The following Poisson's ratio and volume per atom values were obtained from SevenNet 0.13.0 calculations with SevenNet-l3i5. The set comprised 11 crystals that contain nitrogen. The mean atomic mass column was taken from the formula, not from the calculations. No conclusion was drawn on whether all listed crystals could be made, since calculations of this kind did not address that, and some were hypothetical.

| crystal | mean atomic mass (u) | Poisson's ratio | volume per atom (Å³) |
|---|---|---|---|
| Mg3BN3 (P4/mmm) | 18 | 0.3013 | 10.90 |
| Ti2N2O (I4/mmm) | 28 | 0.4204 | 14.38 |
| YScAlN3 (P3m1) | 34 | 0.2808 | 11.57 |
| AlGa5P3N3 (Cm) | 43 | 0.3053 | 15.50 |
| BaCNClO (P2_1/m) | 43 | 0.3002 | 20.27 |
| YSc2In2N5 (Cmmm) | 48 | 0.2617 | 12.86 |
| Al3GaIn2As3N3 (Cm) | 54 | 0.3595 | 18.59 |
| Zr3HfN4 (P4/mmm) | 64 | 0.2901 | 12.12 |
| InN (wurtzite) | 64 | 0.3238 | 16.11 |
| WMoN2 (Pmma) | 77 | 0.3322 | 10.23 |
| WMoN2 (Pmm2) | 77 | 0.3853 | 10.39 |

No clear relation between the Poisson's ratio and the mean atomic mass was found in this table. Ti2N2O came out with the highest Poisson's ratio, 0.4204. At the other end, YSc2In2N5 gave 0.2617.